Crystals that contain lanthanum: net spin moment per atom and band gap

Listed here are 6 crystals that contain lanthanum with their net spin moment per atom and band gap, all calculated with HSEsol using VASP. Each structure had first been relaxed with r2SCAN.

```
crystal    structure  net moment per atom (μB)  band gap (eV)
LaTiAl2O6      P-3m1                      0.10            0.0
La6TiVO12      P-62m                      0.13            0.0
La3TiO6        P-62m                      0.09            0.0
La2NiSnO6     P4/mmm                      0.20            1.7
La3VO6         P-62m                      0.20            2.0
La2NiO4       I4/mmm                      0.00            2.5
```

Judged from this table, band gap and net spin moment per atom are not related in any obvious manner. The calculations do not indicate whether all the crystals can be prepared, and some have so far existed only on paper.